Results for crystals that contain selenium: effective electron mass, effective hole mass and band gap

This table covers 6 crystals that contain selenium. The effective electron mass, effective hole mass and band gap shown for each were computed with r2SCAN, and the runs were done in the unnamed code. The crystal structures were relaxed beforehand with PBE+D3(BJ).

```
crystal     structure  electron mass (mₑ)  hole mass (mₑ)  band gap (eV)
In2SeS          P-6m2               0.139             0.3           0.91
WSe2         P6_3/mmc               0.450             0.8           0.99
Al2SeS          P-6m2               0.505             0.5           1.52
WSeS            P-6m2               0.557             0.8           0.68
TiSn2Se3S3       P3m1               0.807             0.2           0.46
SiSeS            Pban               0.856             1.2           2.18
```

As a rule, the band gap is larger where the effective hole mass is larger, with some exceptions. The trend does not hold for WSeS and Al2SeS. With 0.8 mₑ against 0.5 mₑ, WSeS has the larger effective hole mass, and still its band gap, at 0.68 eV, is smaller than that of Al2SeS, at 1.52 eV. In this table, SiSeS has the largest band gap, at 2.18 eV, and TiSn2Se3S3 the smallest, at 0.46 eV.